### Crystals that contain arsenic: calculated elastic constant C12, elastic constant C33 and density

Using the unnamed code with PBEsol, we computed the elastic constant C12, elastic constant C33 and density of 7 crystals that contain arsenic, and the table reports the results. Whether each of these crystals can actually be made is not shown by such calculations. Some of them are known only on paper.

<table>
<tr><th>crystal</th><th>C12 (GPa)</th><th>C33 (GPa)</th><th>density (g/cm³)</th></tr>
<tr><td>Sc2Al2As3N (I4/mmm)</td><td>52.4</td><td>206.21</td><td>4.6</td></tr>
<tr><td>Ga4B2Sb3As3 (P3m1)</td><td>50.7</td><td>153.13</td><td>5.5</td></tr>
<tr><td>Al5SbAsP3 (R3m)</td><td>47.3</td><td>147.43</td><td>3.1</td></tr>
<tr><td>SrNiAgAs2 (I-4m2)</td><td>51.9</td><td>106.63</td><td>7.0</td></tr>
<tr><td>AlB2Sb2As (P3m1)</td><td>43.2</td><td>206.68</td><td>5.2</td></tr>
<tr><td>NbAs (NiAs type)</td><td>111.1</td><td>256.71</td><td>8.0</td></tr>
<tr><td>Mo2BAs (P-6m2)</td><td>144.1</td><td>505.54</td><td>8.7</td></tr>
</table>

The values of the density span a range between Al5SbAsP3, at 3.1 g/cm³, and Mo2BAs, at 8.7 g/cm³. The density and the elastic constant C12 broadly rise together: a higher density usually goes with a higher elastic constant C12. An example that departs from the trend is Ga4B2Sb3As3. Its density of 5.5 g/cm³ lies above the 4.6 g/cm³ of Sc2Al2As3N, yet its elastic constant C12 is lower: 50.7 GPa against 52.4 GPa. Averaged over the 3 crystals that contain aluminium, the density is 4.3 g/cm³. For the remaining crystals, the average is 7.3 g/cm³.